Crystals that contain bismuth, mean nearest-neighbour distance and density

We calculated mean nearest-neighbour distance and density for 15 crystals that contain bismuth with PET-OMAD-S, running UPET. The values follow. Unlike the other columns, mean atomic mass is taken from the formula, not calculated.

\begin{tabular}{lrrrr}
\hline
crystal & structure & mean nearest-neighbour distance (Å) & density (g/cm³) & mean atomic mass (u) \\
\hline
AlTl5Bi6 & I4/mmm & 3.377 & 11.0 & 191.9 \\
Bi4Sb & I4/mmm & 3.323 & 10.9 & 191.5 \\
ZrCoBi & half-Heusler & 2.658 & 10.3 & 119.7 \\
In5Bi3 & I4/mcm & 3.191 & 8.9 & 150.1 \\
TaNbBi2O8 & Pm & 2.046 & 8.2 & 68.3 \\
La2BiSb & P4/mmm & 3.272 & 7.2 & 152.1 \\
NbBiO4 & Cmmm & 2.038 & 7.2 & 61.0 \\
Ba6BiSbN2 & P-6m2 & 2.886 & 6.0 & 118.3 \\
CuBiS2 & I-42d & 2.392 & 6.0 & 84.2 \\
K3Ag3Bi2 & P-6m2 & 3.039 & 5.9 & 107.4 \\
KBiTe2 & R-3m & 3.230 & 5.8 & 125.8 \\
CsKAgBiI4Br2 & I-4m2 & 3.086 & 4.9 & 115.6 \\
Mg2CdBiCl3 & P4/mmm & 2.765 & 4.5 & 68.0 \\
K2LiBiI6 & Fm-3m & 3.150 & 4.3 & 105.6 \\
Ca3BiAs & Pm-3m & 2.955 & 4.1 & 80.8 \\
\hline
\end{tabular}

The largest mean nearest-neighbour distance is that of AlTl5Bi6, at 3.377 Å, and the smallest is that of NbBiO4, at 2.038 Å. Crystals with a higher mean atomic mass mostly have a larger mean nearest-neighbour distance as well. An exception is ZrCoBi. Its mean atomic mass, 119.7 u, is higher than that of K2LiBiI6, 105.6 u, but its mean nearest-neighbour distance, 2.658 Å, is smaller than the 3.150 Å of K2LiBiI6. Mean nearest-neighbour distance values of 2.886 Å for Ba6BiSbN2 and 3.039 Å for K3Ag3Bi2 give another exception: the mean nearest-neighbour distance of Ba6BiSbN2 is smaller, although its mean atomic mass is higher (118.3 u against 107.4 u).